## Values of surface energy and mean nearest-neighbour distance in a set of films that contain nitrogen

The table lists the surface energy and mean nearest-neighbour distance of 9 films that contain nitrogen, calculated with SevenNet-0 in SevenNet.

```
crystal	crystal structure	film	surface energy (J/m²)	mean nearest-neighbour distance (Å)
ZrN(001)	rock salt	11.4 Å	1.15	2.2225
TaNbN2(11-20)	P-6m2	8.8 Å	2.02	2.1348
ZrHf2CN(11-20)	R3m	4.9 Å	2.15	2.1196
HfN(001)	rock salt	6.8 Å	1.33	2.1931
CdSiSbN(11-20)	P3m1	3.9 Å	0.26	1.9705
Ti3CrN4(010)	C2/m	4.4 Å	2.34	1.9944
MgCd2C3N6(010)	C2/m	5.2 Å	0.40	1.4740
VWN2(100)	Imm2	4.2 Å	2.04	1.9915
AlN(10-10)	wurtzite	10.8 Å	2.08	1.8457
```

The highest surface energy in the table belongs to Ti3CrN4(010) (2.34 J/m²), the lowest surface energy to CdSiSbN(11-20) (0.26 J/m²). The values of surface energy scatter without a clear dependence on mean nearest-neighbour distance. For CdSiSbN(11-20) and Ti3CrN4(010), the mean nearest-neighbour distance is almost the same, 1.9705 Å and 1.9944 Å, whereas the surface energy is clearly different, 0.26 J/m² and 2.34 J/m².